The table below lists the change in volume per atom, maximum atomic spin moment and maximum gap near the Fermi level of 10 point defects in crystals that contain magnesium, all calculated with PBE in VASP.

```
crystal	crystal structure	defect	change in volume (%)	max. spin moment of an atom (μB)	max. gap near the Fermi level (eV)
MgMnTe2	P-4m2	Bi-doped, cell of 32 atoms	2.38	4.2	0.52
MgZnO2	P3m1	N-doped, cell of 32 atoms	0.68	0.4	1.36
MgTe	zinc blende	6.25% Sb	1.92	0.2	1.52
Mg2NbAlO6	R3	25% Au	4.17	0.5	2.00
MgZn2O3	Cm	Ni-doped, cell of 36 atoms	-0.22	1.6	0.57
MgSiN2	Pna2_1	12.5% B	-1.98	0.1	3.77
MgO	Pm-3n	Sb-doped, cell of 24 atoms	3.98	0.2	1.75
Mg2TiGeO6	R3	In-doped, cell of 40 atoms	2.69	0.1	3.03
Mg3P2	Ia-3	Ge-doped, cell of 40 atoms	1.04	0.2	0.85
Mg2As2O7	C2/m	7.14% P	5.74	0.4	0.74
```

The maximum gap near the Fermi level is largest for MgSiN2 with 12.5% B, at 3.77 eV, and smallest for Bi-doped MgMnTe2, at 0.52 eV. Crystals with a larger maximum atomic spin moment mostly have a smaller maximum gap near the Fermi level, although this is a tendency rather than a strict rule. Compare Mg2NbAlO6 with 25% Au with Ge-doped Mg3P2. Although Mg2NbAlO6 with 25% Au has the larger maximum atomic spin moment of the two (0.5 μB against 0.2 μB), its maximum gap near the Fermi level of 2.00 eV is larger than the 0.85 eV of Ge-doped Mg3P2.